# Electron affinity, minimum direct gap and ionisation energy for a set of films with (11-20) faces

The table lists the electron affinity, minimum direct gap and ionisation energy of 10 films with (11-20) faces. All values were calculated with PBE+D3 in CP2K. Before these calculations, each structure had been relaxed with PBEsol.

```
crystal             crystal structure             film  electron affinity (eV)  minimum direct gap (eV)  ionisation energy (eV)
LaAgO2(11-20)                    R-3m            5.7 Å                     1.6                     2.21                    3.75
Ga2In3As2P3(11-20)                R3m            4.1 Å                     3.7                     1.91                    5.42
Cd2TeSe(11-20)                    R3m            6.7 Å                     3.9                     1.52                    5.39
SiGe2Sn(11-20)                    R3m  6.2 Å, H-capped                     3.4                     1.44                    4.70
Al2AsP(11-20)                     R3m           13.8 Å                     4.5                     1.26                    5.41
GaIn4As3P2(11-20)                 R3m            8.4 Å                     3.9                     1.10                    5.03
InAlN2(11-20)                    P3m1            8.3 Å                     4.2                     1.06                    5.31
Hg2SeS(11-20)                    P3m1            8.5 Å                     4.6                     0.95                    5.56
GaInSb2(11-20)                   P3m1            6.7 Å                     4.3                     0.95                    4.81
MgGeAsP(11-20)                    R3m            8.0 Å                     4.5                     0.45                    4.95
```

A larger minimum direct gap usually goes with a smaller electron affinity here. This is a tendency, not a strict rule. Al2AsP(11-20) has a larger minimum direct gap than InAlN2(11-20), at 1.26 eV against 1.06 eV. Yet its electron affinity is larger, at 4.5 eV against 4.2 eV. The largest electron affinity here is 4.6 eV, for Hg2SeS(11-20). The smallest is 1.6 eV, for LaAgO2(11-20).